The mean nearest-neighbour distance and surface energy shown here for 11 films with (110) faces were not measured but calculated, with CHGNet 0.3.0 as implemented in the chgnet package.

```
crystal       crystal structure    film  mean nearest-neighbour distance (Å)  surface energy (J/m²)
Al2CoNi(110)             P4/mmm   6.0 Å                                2.449                   1.29
MnGa(110)                P4/mmm   9.6 Å                                2.627                   0.76
InP(110)            zinc blende   6.2 Å                                2.519                   0.22
TlCuSe2(110)              I-42d   8.3 Å                                2.452                   0.14
ZnTe(110)           zinc blende   8.7 Å                                2.617                   0.09
GdVO4(110)             I4_1/amd  10.3 Å                                1.834                   0.56
Ti(110)                     fcc  10.0 Å                                2.723                   0.99
MnNi2Ge(110)            Heusler   4.1 Å                                2.407                   0.86
VMn2Si(110)             Heusler   7.9 Å                                2.360                   1.39
MgV2O6(110)                C2/m   9.8 Å                                1.755                   0.35
CaHg(110)             CsCl type  15.8 Å                                3.264                   0.33
```

No clear relation between the mean nearest-neighbour distance and the surface energy was evident in this table. Of the crystals in the table, VMn2Si(110) had the highest surface energy, at 1.39 J/m², and ZnTe(110) the lowest, at 0.09 J/m². Averaged over the 3 crystals that contain manganese, the surface energy was 1.00 J/m², compared with 0.50 J/m² for the remaining crystals.